## Calculated estimated Vickers hardnesses of crystals of three elements

For this part of the work we calculated the estimated Vickers hardnesses of 15 crystals of three elements, using MACE-MPA-0 as implemented in MACE 0.3.16, and the results are collected in the table below. We list the mean atomic mass only for reference, since it follows from the chemical formula and not from the calculations.

```
crystal    structure  mean atomic mass (u)  estimated Vickers hardness (GPa)
Si14GeC           Pm                 29.86                              6.80
Si3GeC2         P2_1                 30.15                              9.86
Al4As3P         Pmm2                 45.46                              5.67
Al2B3As5          C2                 46.10                              6.26
Al8As7P           Cm                 48.21                              5.47
Ga6P5N          P31m                 48.93                              6.21
Si3GeSn          R3m                 55.12                              5.05
Ga3AsP2        I-4m2                 57.67                              6.32
Al3In2As5       Imm2                 68.52                              4.16
In3AsP2        I-4m2                 80.22                              3.95
In4SbP3        I-42m                 84.25                              3.62
GaAlSb2           Cm                 85.06                              3.88
InAlSb2        P-4m2                 96.33                              3.05
In5SbAs4         R3m                 99.55                              2.83
Ga4InSb5         I-4                100.25                              3.61
```

The table suggests that a higher estimated Vickers hardness goes, more often than not, with a lower mean atomic mass. The comparison between Ga3AsP2 and Al4As3P runs the other way. Although the estimated Vickers hardness of Ga3AsP2 is higher, at 6.32 GPa against 5.67 GPa, its mean atomic mass is higher, at 57.67 u against 45.46 u. For the rest of the table the mean estimated Vickers hardness is 4.59 GPa, whereas for the 3 crystals that contain germanium it is 7.24 GPa.